This table holds calculated values of the estimated Vickers hardness and maximum zone-centre phonon frequency without LO shift for 14 crystals that contain aluminium. All calculations used PBEsol and were run in VASP.

\begin{tabular}{lrrr}
\hline
crystal & structure & estimated Vickers hardness (GPa) & max. phonon at Γ, no LO shift (cm⁻¹) \\
\hline
Al2GaSbP2 & Cm & 6.07 & 434 \\
Al5GaN6 & P31m & 17.74 & 723 \\
Al2PN & Pmn2\_1 & 7.69 & 621 \\
Al3Ga2AsP4 & Cm & 7.09 & 437 \\
Al2GaIn2Sb5 & R3m & 3.70 & 316 \\
AlGaPN & Pmc2\_1 & 10.09 & 695 \\
AlB2N3 & Cmc2\_1 & 32.89 & 996 \\
Al4As3P & Pmm2 & 6.19 & 413 \\
Al3In2As5 & Imm2 & 5.11 & 350 \\
AlGa3SbP3 & R3m & 6.59 & 403 \\
Al4SbAs3 & R3m & 5.43 & 375 \\
AlGa2InP4 & I-42m & 6.77 & 445 \\
Al2GaAs2P & I-4m2 & 6.45 & 413 \\
AlIn2SbAs2 & Cm & 4.10 & 337 \\
\hline
\end{tabular}

- In most cases, the crystal with the higher maximum zone-centre phonon frequency without LO shift also has the higher estimated Vickers hardness.
- An example that does not fit is Al2GaSbP2, whose maximum zone-centre phonon frequency without LO shift (434 cm⁻¹) is higher than that of AlGa3SbP3 (403 cm⁻¹), although its estimated Vickers hardness (6.07 GPa) is lower than that of AlGa3SbP3 (6.59 GPa).
- For the 4 entries that contain nitrogen, the maximum zone-centre phonon frequency without LO shift averages 759 cm⁻¹. The remaining entries average 392 cm⁻¹.